### Crystals of space group P-3m1 that contain selenium compared by minimum direct gap, maximum zone-centre phonon frequency without LO shift, minimum optical phonon frequency and volume per atom

Listed below are minimum direct gap, maximum zone-centre phonon frequency without LO shift, minimum optical phonon frequency and volume per atom of 9 crystals of space group P-3m1 that contain selenium. Every value was calculated with r2SCAN using VASP.

<table>
<tr><th>crystal</th><th>minimum direct gap (eV)</th><th>max. phonon at Γ, no LO shift (cm⁻¹)</th><th>min. optical phonon at Γ (cm⁻¹)</th><th>volume per atom (Å³)</th></tr>
<tr><td>Pb3Te2Se</td><td>1.0</td><td>130.84</td><td>20</td><td>32.972</td></tr>
<tr><td>RbAu3Se2</td><td>2.2</td><td>242.13</td><td>35</td><td>29.678</td></tr>
<tr><td>Sr2CaSe3</td><td>3.3</td><td>231.96</td><td>80</td><td>29.339</td></tr>
<tr><td>Pb3Se2S</td><td>0.7</td><td>202.44</td><td>33</td><td>28.512</td></tr>
<tr><td>MgPb2TeSe2</td><td>1.2</td><td>214.32</td><td>48</td><td>28.120</td></tr>
<tr><td>MgPb2Se2S</td><td>1.0</td><td>260.02</td><td>46</td><td>25.499</td></tr>
<tr><td>MgSn2Se2S</td><td>0.2</td><td>255.28</td><td>34</td><td>24.318</td></tr>
<tr><td>Ca2MgSe3</td><td>3.5</td><td>290.06</td><td>91</td><td>24.205</td></tr>
<tr><td>MgCd2Se2S</td><td>1.7</td><td>290.30</td><td>66</td><td>21.286</td></tr>
</table>

Ca2MgSe3 shows the largest minimum direct gap here (3.5 eV), MgSn2Se2S the smallest (0.2 eV). A tendency is clear: where the minimum optical phonon frequency is higher, the minimum direct gap is mostly larger too. Against the trend, the minimum direct gap of MgPb2TeSe2 (1.2 eV) is smaller than that of RbAu3Se2 (2.2 eV), even though the minimum optical phonon frequency of MgPb2TeSe2 is higher, 48 cm⁻¹ against 35 cm⁻¹. MgSn2Se2S and Pb3Te2Se also go against the tendency. The minimum optical phonon frequency of MgSn2Se2S is higher, 34 cm⁻¹ compared with 20 cm⁻¹, but the minimum direct gap of MgSn2Se2S is smaller, 0.2 eV compared with 1.0 eV.